We calculated the mean nearest-neighbour distance, density of states near the Fermi level and density of 18 crystals that contain molybdenum with r2SCAN, using GPAW, and the results are listed below. The mean atomic mass column is not computed by the method. It is fixed by the formula of each crystal.

\begin{tabular}{lrrrr}
\hline
crystal & mean nearest-neighbour distance (Å) & DOS within 0.2 eV of the Fermi level (states/eV per atom) & density (g/cm³) & mean atomic mass (u) \\
\hline
CrMoO6 (P4/mmm) & 1.83 & 0.43 & 4.0 & 30 \\
ZrTiMo2Si4 (Pmm2) & 2.57 & 0.53 & 5.8 & 55 \\
HfTiMoSi6 (P2) & 2.55 & 0.25 & 6.3 & 55 \\
Ba2CoMoO6 (Fm-3m) & 2.13 & 0.46 & 6.6 & 53 \\
Ga6Mo (Fm-3m) & 2.76 & 0.83 & 7.2 & 73 \\
CrMoN2 (P-3m1) & 2.06 & 0.64 & 8.1 & 44 \\
NbMoC2 (Pmm2) & 2.21 & 0.61 & 8.1 & 53 \\
Nb3MoN4 (Pmm2) & 2.21 & 0.25 & 8.4 & 54 \\
Nb2Ru3MoSi3 (Amm2) & 2.50 & 0.66 & 8.5 & 74 \\
Nb3MoN4 (P-6m2) & 2.19 & 0.27 & 8.5 & 54 \\
Ta2NbMoP4 (P3m1) & 2.51 & 0.30 & 9.0 & 84 \\
RuMoCN (P3m1) & 2.10 & 0.51 & 9.2 & 56 \\
NbMo3 (Cmmm) & 2.72 & 0.47 & 9.8 & 95 \\
Mo3Ge (Pm-3n) & 2.54 & 0.50 & 10.0 & 90 \\
TaMo2N3 (P-3m1) & 2.17 & 0.55 & 11.1 & 69 \\
RuMo (WC type) & 2.73 & 0.85 & 11.2 & 99 \\
Hf2WMoN4 (P4mm) & 2.18 & 0.54 & 13.2 & 87 \\
W7Mo (P-4m2) & 2.60 & 0.30 & 17.8 & 173 \\
\hline
\end{tabular}

Knowing the mean atomic mass of one of these crystals tells you little about its density of states near the Fermi level. Crystals that contain ruthenium (3 of them) have a mean density of states near the Fermi level of 0.67 states/eV per atom, whereas the other crystals average 0.46 states/eV per atom.

Keep in mind that not every crystal listed here has necessarily been made. Some are known only from calculations, and these calculations cannot show whether they can be made.